**Results for crystals of space group P31m that contain sulfur: effective electron mass, lattice parameter a and density**

The table lists the effective electron mass, lattice parameter a and density of 11 crystals of space group P31m that contain sulfur, as calculated at the r2SCAN level with VASP 6.6.1. The column for the mean atomic mass is given by the formula and does not depend on the calculations.

| crystal | mean atomic mass (u) | electron mass (mₑ) | a (Å) | density (g/cm³) |
|---|---|---|---|---|
| Cd12Te2SeS9 | 82.15 | 0.13 | 7.3689 | 5.012 |
| Cd12TeSe2S9 | 80.13 | 0.13 | 7.3275 | 4.974 |
| Zn6Te5S | 88.53 | 0.15 | 7.3228 | 5.463 |
| Zn6Cd6TeSe2S9 | 68.37 | 0.16 | 7.0177 | 4.789 |
| Zn6Cd6Te2SeS9 | 70.39 | 0.16 | 7.0712 | 4.835 |
| MgCd5S6 | 64.89 | 0.19 | 7.1701 | 4.319 |
| Zn6TeS5 | 56.68 | 0.19 | 6.7363 | 4.503 |
| Mg5Cd6HgTe6S6 | 81.44 | 0.20 | 7.5522 | 4.609 |
| ZnBe5Cd3Hg3S12 | 59.76 | 0.21 | 6.5567 | 4.931 |
| Zn3SiGe2C3S3 | 41.81 | 0.34 | 5.8461 | 4.707 |
| AlGa2Ag3S6 | 56.87 | 0.37 | 6.1478 | 5.059 |

A tendency is observed for the effective electron mass to be smaller where the mean atomic mass is higher. A departure from this tendency is seen for Mg5Cd6HgTe6S6 and Zn6Cd6TeSe2S9. Although the mean atomic mass of Mg5Cd6HgTe6S6 (81.44 u) is higher than that of Zn6Cd6TeSe2S9 (68.37 u), its effective electron mass is larger, at 0.20 mₑ against 0.16 mₑ. A pair with closely matching mean atomic masses is formed by Zn6TeS5 (56.68 u) and AlGa2Ag3S6 (56.87 u). Their effective electron masses are nevertheless clearly apart, at 0.19 mₑ and 0.37 mₑ. The mean effective electron mass is 0.16 mₑ for the 7 crystals that contain tellurium and 0.28 mₑ for those that do not.